Crystals that contain yttrium: formation energy, volume per atom and maximum atomic spin moment

Here we look at 7 crystals that contain yttrium. Their formation energy, volume per atom and maximum atomic spin moment were calculated with PBE, using VASP, and are collected in the table. Unlike the other columns, the mean atomic mass comes straight from the formula and not from the calculations.

| crystal | structure | formation energy (eV/atom) | volume per atom (Å³) | max. spin moment of an atom (μB) | mean atomic mass (u) |
|---|---|---|---|---|---|
| YCr4B4 | Ccce | −0.21 | 10.78 | 1.1 | 37.79 |
| Y2Fe17C2 | C2/m | −0.07 | 12.57 | 2.6 | 54.82 |
| Y3Co6NiC2 | P6_3/mmc | −0.26 | 12.82 | 0.0 | 58.59 |
| Y3Ga2Co6 | Im-3m | −0.32 | 15.94 | 0.9 | 69.07 |
| Y3MnNi5 | R-3 | −0.29 | 16.82 | 3.3 | 68.35 |
| YMnGe | Pnma | −0.54 | 19.39 | 3.2 | 72.16 |
| Y10In3Fe | P6_3/mmc | −0.29 | 28.45 | 0.0 | 92.10 |

The largest volume per atom in the table is that of Y10In3Fe, at 28.45 Å³. At the other end stands YCr4B4, with 10.78 Å³. If we order the crystals by volume per atom, the mean atomic mass mostly increases along the list as well. A case that runs against it is Y3MnNi5, whose volume per atom of 16.82 Å³ exceeds the 15.94 Å³ of Y3Ga2Co6, while its mean atomic mass of 68.35 u is lower than the value for Y3Ga2Co6, 69.07 u.

PBE usually gives volumes slightly larger than measured, and so densities slightly too low.